Listed here are 9 sheets that contain oxygen together with their minimum direct gap and in-plane Young's modulus, which were obtained from PBEsol calculations in the unnamed plane-wave code.

| crystal | minimum direct gap (eV) | in-plane Young's modulus (N/m) |
|---|---|---|
| WO2 | 1.960 | 246.30 |
| ZnGa2O4 | 0.603 | 182.07 |
| AlClO | 6.120 | 156.95 |
| TiGeO3 | 2.072 | 116.36 |
| MgTiO3 | 3.541 | 102.86 |
| PbTiO3 | 3.172 | 93.34 |
| SbBrO | 1.855 | 51.62 |
| SrSnO2 | 1.298 | 33.36 |
| SnPbO2 | 2.434 | 26.14 |

Across the table, the minimum direct gap ranges from 0.603 eV for ZnGa2O4 to 6.120 eV for AlClO. No clear relation between the in-plane Young's modulus and the minimum direct gap is apparent in this table.